### Calculated maximum atomic spin moment and maximum gap near the Fermi level of point defects in crystals that contain tin

Listed below are 8 point defects in crystals that contain tin together with their maximum atomic spin moment and maximum gap near the Fermi level. These values were obtained from calculations with PBEsol performed in GPAW 26.7.0. Before these calculations, the structures were relaxed with PBE.

| crystal | crystal structure | defect | max. spin moment of an atom (μB) | max. gap near the Fermi level (eV) |
|---|---|---|---|---|
| Si3SnC4 | P-43m | Sn interstitial, cell of 33 atoms | 0.0 | 0.807 |
| GeSnO4 | I4_1/a | 25% In | 0.1 | 0.649 |
| Rb2CaSnCl6 | R3 | Ba-doped, cell of 30 atoms | 0.2 | 2.507 |
| SnSiO4 | P2_1 | N-doped, cell of 24 atoms | 0.3 | 1.863 |
| Si3SnO8 | P2/m | 12.5% N | 0.3 | 1.790 |
| HfZn2SnO6 | R3 | 25% Ag | 0.4 | 1.600 |
| SnO2 | Cmmm | Sn vacancy (site 2 of 2), −2.4% biaxial strain in the (110) plane, cell of 23 atoms | 0.4 | 1.026 |
| BaSnO3 | cubic perovskite | V-doped, cell of 40 atoms | 0.8 | 1.056 |

Of the crystals in the table, V-doped BaSnO3 had the largest maximum atomic spin moment, at 0.8 μB, and the Sn interstitial in Si3SnC4 the smallest, at 0.0 μB. Ordering the crystals by maximum atomic spin moment did not bring their maximum gap near the Fermi level into any evident pattern.